Calculated surface energy and work function for films that contain silicon

Listed below are surface energy and work function of 13 films that contain silicon. All values were calculated with PBEsol using Quantum ESPRESSO.

```
crystal           crystal structure    film  surface energy (J/m²)  work function (eV)
NbSiGeC(11-20)                 P3m1   7.3 Å                   1.09                 3.9
HfSi2(001)                     Cmcm   7.3 Å                   1.74                 4.3
Si2C3(001)                     C2/m  16.9 Å                   1.19                 5.4
Nb4CoSi(101)                 P4/mcc   5.8 Å                   2.72                 4.1
VW2Si6(001)                    Immm  14.3 Å                   3.05                 4.9
TiWSi2(100)                  Pmn2_1   4.0 Å                   2.15                 4.6
TaWSi3Ge(010)                  Amm2   4.6 Å                   2.16                 4.6
Ru2SiC(100)                    P2_1  13.2 Å                   2.16                 4.5
CaSi2(11-20)                   R-3m   7.7 Å                   1.00                 3.6
PtSi(100)                      Pnma  14.0 Å                   1.75                 5.1
HfMoSi(100)                    Pnma  10.4 Å                   3.19                 3.4
Ru2SiGe(100)                 Pmn2_1   8.9 Å                   2.17                 4.6
Ni2Pd3PtSi3(010)               Amm2  15.9 Å                   2.15                 4.8
```

Knowing the work function of a crystal here says little about its surface energy. The 3 crystals that contain carbon have a mean surface energy of 1.48 J/m², the others one of 2.21 J/m².